A comparison of mean nearest-neighbour distance, band gap and formation energy across crystals of space group P31m

Here we consider 12 crystals of space group P31m and report their mean nearest-neighbour distance, band gap and formation energy, which were calculated at the PBE+D3(BJ) level with VASP.

| crystal | mean nearest-neighbour distance (Å) | band gap (eV) | formation energy (eV/atom) |
|---|---|---|---|
| Ca6P3Br2Cl | 2.802 | 1.940 | -1.665 |
| Ca6Sb3Br2Cl | 2.925 | 1.472 | -1.464 |
| AlGa3In2N6 | 1.956 | 1.222 | -0.494 |
| Ca6Bi3Br2Cl | 2.940 | 1.030 | -1.348 |
| La3ScGa2Te9 | 2.837 | 0.693 | -0.896 |
| Ge2SnPb3P6 | 2.448 | 0.254 | 0.129 |
| Ga3In9Te2Se9S | 2.618 | 0.247 | -0.444 |
| Hf3TeSe2S3 | 2.596 | 0.241 | -1.420 |
| AlGa2In3As3P3 | 2.473 | 0.185 | -0.224 |
| Pt3Se5S | 2.476 | 0.000 | -0.389 |
| Ga6In6Te5SeS6 | 2.585 | 0.000 | -0.393 |
| Hf6Te5SeS6 | 2.657 | 0.000 | -1.270 |

Of all entries, Ca6Bi3Br2Cl shows the largest mean nearest-neighbour distance and AlGa3In2N6 the smallest. On the whole, the mean nearest-neighbour distance is smaller where the formation energy is higher, although the trend is not strict. Not every pair follows this pattern. Although Ca6Bi3Br2Cl has a higher formation energy than Ca6P3Br2Cl, -1.348 eV/atom versus -1.665 eV/atom, its mean nearest-neighbour distance of 2.940 Å is larger than that of Ca6P3Br2Cl, which is 2.802 Å. Another exception is found in La3ScGa2Te9 and Hf3TeSe2S3. Here La3ScGa2Te9 has the higher formation energy, -0.896 eV/atom against -1.420 eV/atom for Hf3TeSe2S3, while its mean nearest-neighbour distance of 2.837 Å is larger than that of Hf3TeSe2S3, which is 2.596 Å.

It should be kept in mind that such calculations say nothing about whether every one of these crystals can be synthesised. Some are known only on paper.